# Density of states near the Fermi level and work function of films with (100) faces

Table of density of states near the Fermi level and work function for 6 films with (100) faces. The calculations were done in SIESTA with AM05. Structures come from an earlier relaxation with r2SCAN.

| crystal | crystal structure | film | DOS within 0.2 eV of the Fermi level (states/eV per atom) | work function (eV) |
|---|---|---|---|---|
| Hf6CN5(100) | C2/m | 13.5 Å | 0.2 | 1.969 |
| ZrHfN(100) | Cmmm | 7.5 Å | 0.7 | 2.961 |
| ZrNiP2(100) | P4/nmm | 5.4 Å | 0.6 | 4.045 |
| LaPd2Sb2(100) | P4/nmm | 4.6 Å | 0.6 | 4.088 |
| TiWO4(100) | I-4m2 | 5.8 Å | 0.5 | 4.107 |
| Cu5Pt(100) | C2/m | 5.2 Å | 0.4 | 4.356 |

Density of states near the Fermi level and work function look unrelated in this set, at least as far as we can tell from the table. The density of states near the Fermi level of ZrHfN(100) is highest in the table at 0.7 states/eV per atom, while that of Hf6CN5(100) is lowest at 0.2 states/eV per atom.